Values of volume per atom and minimum direct gap were computed with LDA in CP2K for 9 crystals of space group Pmn2_1. They are listed below. The column of mean atomic mass is derived from the formula of each crystal rather than calculated.

| crystal | volume per atom (Å³) | minimum direct gap (eV) | mean atomic mass (u) |
|---|---|---|---|
| SiGeO4 | 8.4 | 3.3 | 27.5 |
| GaAlSb2 | 28.1 | 0.5 | 85.1 |
| Si3Sn | 22.5 | 0.2 | 50.7 |
| GaInSeS | 22.0 | 1.2 | 73.9 |
| ScInN2 | 14.5 | 1.7 | 46.9 |
| AlBN2 | 7.8 | 4.7 | 16.5 |
| MgZnO2 | 11.6 | 1.6 | 30.4 |
| Cd2TeSe | 30.4 | 0.3 | 107.8 |
| TiGeO4 | 9.6 | 1.6 | 30.7 |

The minimum direct gap ranges from 0.2 eV for Si3Sn to 4.7 eV for AlBN2. Crystals with a larger minimum direct gap mostly have a smaller volume per atom. This does not hold for ScInN2 and TiGeO4: ScInN2 has the larger minimum direct gap of the two, 1.7 eV compared with 1.6 eV, while its volume per atom of 14.5 Å³ is larger than the 9.6 Å³ of TiGeO4.